# Exercise: ionisation energy, electron affinity and band gap for a set of films with (11-20) faces

For this exercise we take 13 films with (11-20) faces and tabulate their ionisation energy, electron affinity and band gap. Every value was calculated with HSE06, using VASP 6.6.1. It should be borne in mind that the atomic positions and cell shapes come from a prior relaxation with PBEsol.

| crystal | crystal structure | film | ionisation energy (eV) | electron affinity (eV) | band gap (eV) |
|---|---|---|---|---|---|
| BaNiO3(11-20) | P6_3mc | 8.4 Å | 6.51 | 3.979 | 2.534 |
| Mg3Hg2SeS4(11-20) | R3m | 8.2 Å | 6.30 | 3.855 | 2.449 |
| GaInAs2(11-20) | R3m | 4.2 Å | 5.57 | 3.289 | 2.278 |
| MgSnCS(11-20) | R3m | 5.7 Å | 3.81 | 3.102 | 0.709 |
| Al2SbAs(11-20) | R3m | 12.6 Å | 5.38 | 4.098 | 1.279 |
| Si3Sn(11-20) | P3m1 | 6.0 Å, H-capped | 5.54 | 2.767 | 2.768 |
| ZnCd2Te3(11-20) | P3m1 | 9.0 Å | 5.76 | 3.369 | 2.389 |
| AlCuTe2(11-20) | P3m1 | 8.5 Å | 5.71 | 4.108 | 1.605 |
| GaAlAs2(11-20) | P3m1 | 10.0 Å | 5.71 | 3.755 | 1.952 |
| MgZnSe2(11-20) | – | 8 Å, Se at the surface | 6.62 | 3.288 | 3.334 |
| YAlO3(11-20) | R-3c | 10.5 Å | 7.65 | 1.988 | 5.665 |
| BaHfN2(11-20) | R3m | 9.1 Å | 3.37 | 2.161 | 1.214 |
| NaBiS2(11-20) | R-3m | 8.1 Å | 5.23 | 2.693 | 2.541 |

The largest band gap in the table belongs to YAlO3(11-20), at 5.665 eV, and the smallest to MgSnCS(11-20), at 0.709 eV. As a general tendency, where the ionisation energy is higher, the band gap is larger too. This does not hold for every pair. Although the ionisation energy of AlCuTe2(11-20) (5.71 eV) is higher than that of NaBiS2(11-20) (5.23 eV), the band gap of AlCuTe2(11-20) is smaller: 1.605 eV against 2.541 eV.